The following table gives calculated work function, surface energy and mean nearest-neighbour distance for 14 films with (100) faces. The calculations used PBEsol and were carried out with Quantum ESPRESSO.

| crystal | crystal structure | film | work function (eV) | surface energy (J/m²) | mean nearest-neighbour distance (Å) |
|---|---|---|---|---|---|
| Ca2Au2Pb(100) | P4/mbm | 11.9 Å | 2.994 | 0.9 | 2.919 |
| NiPtMo(100) | Imm2 | 6.7 Å | 4.814 | 2.9 | 2.530 |
| TaNbN2(100) | Imm2 | 5.8 Å | 4.893 | 3.5 | 2.062 |
| Rh5Ru(100) | C2/m | 5.7 Å | 4.955 | 2.7 | 2.602 |
| TiSi2(100) | Fddd | 3.6 Å | 3.958 | 2.2 | 2.447 |
| ScTaAl2(100) | Pmn2_1 | 7.6 Å | 3.519 | 1.6 | 2.731 |
| MgCuP(100) | Pnma | 6.5 Å | 2.930 | 1.0 | 2.395 |
| Ti2Si3Ge(100) | C2 | 4.2 Å | 4.300 | 1.7 | 2.460 |
| HfNiGe2(100) | Pmn2_1 | 3.9 Å | 4.550 | 1.4 | 2.464 |
| Li2Sn5(100) | P4/mbm | 15.2 Å | 3.788 | 0.5 | 2.974 |
| TaAs2(100) | C2/m | 8.1 Å | 4.692 | 1.7 | 2.606 |
| InPt2As(100) | Pmn2_1 | 5.6 Å | 4.754 | 1.3 | 2.522 |
| In(100) | I4/mmm | 10.1 Å | 3.874 | 0.5 | 3.200 |
| Nb3CN2(100) | C2/m | 14.1 Å | 3.879 | 3.1 | 2.129 |

- Within the table, the mean nearest-neighbour distance is largest for In(100), at 3.200 Å, and smallest for TaNbN2(100), at 2.062 Å.
- As a tendency, the mean nearest-neighbour distance is smaller for crystals whose surface energy is higher.
- Rh5Ru(100) and MgCuP(100) run against the tendency: with a surface energy of 2.7 J/m² against 1.0 J/m², Rh5Ru(100) has the higher surface energy, whereas its mean nearest-neighbour distance, 2.602 Å against 2.395 Å, is larger.